### Table of densities of states near the Fermi level for crystals that contain tantalum

The following 8 crystals that contain tantalum were calculated with PBE. The program was GPAW. The table shows their densities of states near the Fermi level. The geometries were not relaxed with the same method. They had been relaxed with PBEsol in advance. The column for mean atomic mass is taken from the formula alone, not from the calculations.

| crystal | structure | DOS within 0.2 eV of the Fermi level (states/eV per atom) | mean atomic mass (u) |
|---|---|---|---|
| TaW2Mo2 | Cm | 0.42 | 148.11 |
| Ta2Ni | I4/mcm | 0.97 | 140.20 |
| TaW4C5 | P-6m2 | 0.26 | 97.64 |
| TaNbSe5 | Amm2 | 0.58 | 95.53 |
| TaMnSi | P-62m | 0.57 | 87.99 |
| HfTaO4 | P4/mmm | 0.73 | 70.57 |
| TiTaC2 | I4_1/amd | 0.28 | 63.21 |
| TiTaO4 | P-4m2 | 0.72 | 48.80 |

In this table, the density of states near the Fermi level and the mean atomic mass show no clear relation. The density of states near the Fermi level reaches its maximum for Ta2Ni and its minimum for TaW4C5. The two values are 0.97 states/eV per atom and 0.26 states/eV per atom.